Calculated density and volume per atom for crystals of three elements

Calculations with MACE-MPA-0 in MACE provide the density and volume per atom of the 10 crystals of three elements compiled below. Mean atomic masses were determined from the formulas and are not computed results.

| crystal | density (g/cm³) | volume per atom (Å³) | mean atomic mass (u) |
|---|---|---|---|
| Nb2MnSi6 (C222) | 5.5 | 13.81 | 45.47 |
| CoSb2O6 (P4_2/mnm) | 6.3 | 11.71 | 44.27 |
| Ga2Ge2O7 (C2/c) | 4.8 | 12.53 | 36.06 |
| Li8SiO6 (P6_3cm) | 2.1 | 9.38 | 11.97 |
| Ta3AlCo8 (C2/m) | 11.6 | 12.39 | 86.77 |
| Al5Ni2Ru3 (P2/m) | 7.1 | 13.04 | 55.55 |
| BaHfS3 (P3m1) | 5.3 | 25.61 | 82.40 |
| HfSnS4 (Pc) | 5.7 | 20.55 | 70.91 |
| Zr3TiN2 (Amm2) | 6.3 | 15.24 | 58.26 |
| Mg3SnO4 (C2/m) | 4.6 | 11.66 | 31.95 |

Across the table, mean atomic mass and volume per atom tend to increase together: crystals with a higher mean atomic mass mostly have a larger volume per atom. The tendency does not hold for Ta3AlCo8 relative to Nb2MnSi6: with 86.77 u against 45.47 u, Ta3AlCo8 has the higher mean atomic mass, but its volume per atom of 12.39 Å³ is smaller than that of Nb2MnSi6, 13.81 Å³. The 4 crystals that contain oxygen have a mean volume per atom of 11.32 Å³, the others one of 16.77 Å³. BaHfS3 has the largest volume per atom in the table (25.61 Å³), and Li8SiO6 the smallest volume per atom (9.38 Å³).